Each row of the table is one of 9 point defects in crystals that contain cadmium. The columns hold change in volume per atom and distance to the site's neighbours, and these were computed in UPET with PET-OMAD-S+D3(BJ).

| crystal | crystal structure | defect | change in volume (%) | mean distance to neighbours (Å) |
|---|---|---|---|---|
| CdMoTeO6 | P-42_1m | Zn-doped, cell of 36 atoms | -1.7 | 2.00 |
| MgZn3Cd2O6 | C2 | 25% Sb | 1.1 | 2.12 |
| CdHgS2 | Pna2_1 | Cu-doped, cell of 32 atoms | -2.6 | 2.25 |
| ZnCd3S4 | P-43m | 12.5% In | 0.9 | 2.46 |
| Cd5Se2S3 | I-4m2 | 10% Ag | -1.1 | 2.50 |
| MgCdTeS | Cm | 11.1% Al, −0.5% biaxial strain in the (11-20) plane | -0.4 | 2.51 |
| ZnCd3Se4 | P-43m | Ag-doped, cell of 32 atoms | 0.8 | 2.56 |
| Cd2TeSe | R3m | Sb-doped, cell of 28 atoms | -0.1 | 2.69 |
| ZnCdTe2 | P-4m2 | 25% Ag | -1.6 | 2.69 |

We find no clear trend connecting distance to the site's neighbours and change in volume per atom for these crystals. It helps to look at a subset. Among the crystals, 4 contain zinc. Their mean change in volume per atom is 0.3 %, against -1.2 % for the remaining ones.